**Calculated formation energy, shear modulus, minimum optical phonon frequency and mean nearest-neighbour distance for crystals of four elements**

Below are 9 crystals of four elements. We calculated their formation energy, shear modulus, minimum optical phonon frequency and mean nearest-neighbour distance with SCAN, using VASP.

```
crystal              formation energy (eV/atom)  shear modulus (GPa)  min. optical phonon at Γ (cm⁻¹)  mean nearest-neighbour distance (Å)
CaZrAl2O6 (P4/mmm)                        -3.33                154.1                          -240.70                                1.964
MgZrAl2O6 (P4/mmm)                        -3.04                123.9                          -243.66                                1.948
Ba2ZrSnO6 (P4/mmm)                        -3.11                105.2                            83.57                                2.243
Ba2TiPbO6 (Fm-3m)                         -2.72                 92.8                            48.48                                2.185
Ba2ZrPbO6 (P4/mmm)                        -2.80                 86.5                            66.88                                2.280
Al2BAsP2 (I-4m2)                          -0.34                 62.2                            65.29                                2.233
Al2GaAsP2 (I-4m2)                         -0.59                 52.4                           103.05                                2.382
Al2InAsP2 (I-4m2)                         -0.55                 33.5                            32.90                                2.420
SnPb3Te3Se (P4/mmm)                       -0.39                 27.4                           -48.42                                3.135
```

The shear modulus is highest for CaZrAl2O6 (154.1 GPa) and lowest for SnPb3Te3Se (27.4 GPa). As a rule, a larger mean nearest-neighbour distance comes with a lower shear modulus. There may be exceptions. Take CaZrAl2O6 and MgZrAl2O6. The mean nearest-neighbour distance of CaZrAl2O6 is larger (1.964 Å vs. 1.948 Å), but its shear modulus is higher (154.1 GPa vs. 123.9 GPa). This goes against the trend. Take the 5 crystals that contain oxygen. On average, their shear modulus is 112.5 GPa. The other crystals average 43.9 GPa.

A negative number in this table stands for an imaginary frequency. It means the structure is not stable in this form.